## Results for crystals with the cubic perovskite structure that contain bromine: band gap and density

This table holds band gap and density for 11 crystals with the cubic perovskite structure that contain bromine. The values come from PBE calculations run in the unnamed plane-wave code. Mean atomic masses are listed for reference. They follow from the formula alone.

| crystal | band gap (eV) | density (g/cm³) | mean atomic mass (u) |
|---|---|---|---|
| MoBrF3 | 0.0 | 4.0 | 47 |
| NaMgBr3 | 2.8 | 3.2 | 57 |
| KMnBr3 | 0.9 | 3.6 | 67 |
| NaSrBr3 | 3.0 | 2.7 | 70 |
| KSrBr3 | 3.7 | 2.8 | 73 |
| BaNaBr3 | 2.9 | 2.7 | 80 |
| RbSrBr3 | 3.9 | 3.2 | 83 |
| CsGeBr3 | 0.8 | 4.2 | 89 |
| ZnTlBr3 | 0.2 | 5.8 | 102 |
| BaTlBr3 | 3.0 | 3.9 | 116 |
| HfBiBr3 | 0.0 | 6.9 | 125 |

Replacing one element by its heavier group neighbours, as in NaSrBr3 3.0 eV, KSrBr3 3.7 eV, RbSrBr3 3.9 eV, increases the band gap each time. In most pairs, the crystal with the larger band gap has the lower density. RbSrBr3 and BaNaBr3 go against this. The band gap is 3.9 eV for RbSrBr3 and 2.9 eV for BaNaBr3, while the density is 3.2 g/cm³ for RbSrBr3 and 2.7 g/cm³ for BaNaBr3, so RbSrBr3 has the higher density despite its larger band gap.